For each of 13 films with (100) faces, the table gives surface energy and mean nearest-neighbour distance. These are r2SCAN results obtained with the unnamed code.

\begin{tabular}{lrrrr}
\hline
crystal & crystal structure & film & surface energy (J/m²) & mean nearest-neighbour distance (Å) \\
\hline
Zn2GaPN4(100) & I-4 & 8.9 Å & 2.938 & 1.7590 \\
RuB2(100) & Pmmn & 10.0 Å & 2.720 & 1.8982 \\
ThPt2B2C(100) & I4/mmm & 5.7 Å & 2.134 & 1.9094 \\
MgF2(100) & rutile & 13.9 Å & 0.884 & 1.9568 \\
Hf2TiN3(100) & P2\_1/m & 16.2 Å & 2.637 & 2.1331 \\
Ca2CuCl2O2(100) & I4/mmm & 7.6 Å & 0.825 & 2.2769 \\
Al4CoNiRu2(100) & I4/mmm & 6.2 Å & 2.247 & 2.4801 \\
ThOsSi3(100) & I4mm & 10.5 Å & 1.595 & 2.5006 \\
Ni2PtRu3(100) & Pmma & 5.6 Å & 2.637 & 2.5160 \\
YPd2Ge2(100) & I4/mmm & 8.4 Å & 1.403 & 2.5747 \\
BaPtSi3(100) & I4mm & 11.0 Å & 0.858 & 2.6205 \\
Li2InSbSe4(100) & I-4m2 & 13.9 Å & 0.246 & 2.6967 \\
Sc2GeTe4(100) & I-4m2 & 5.8 Å & 0.200 & 2.7733 \\
\hline
\end{tabular}

Crystals with a higher surface energy mostly have a smaller mean nearest-neighbour distance. Ni2PtRu3(100) and MgF2(100) depart from this. The surface energy of Ni2PtRu3(100) is higher (2.637 J/m² against 0.884 J/m²), but its mean nearest-neighbour distance is larger (2.5160 Å against 1.9568 Å). Surface energy: maximum 2.938 J/m² (Zn2GaPN4(100)), minimum 0.200 J/m² (Sc2GeTe4(100)).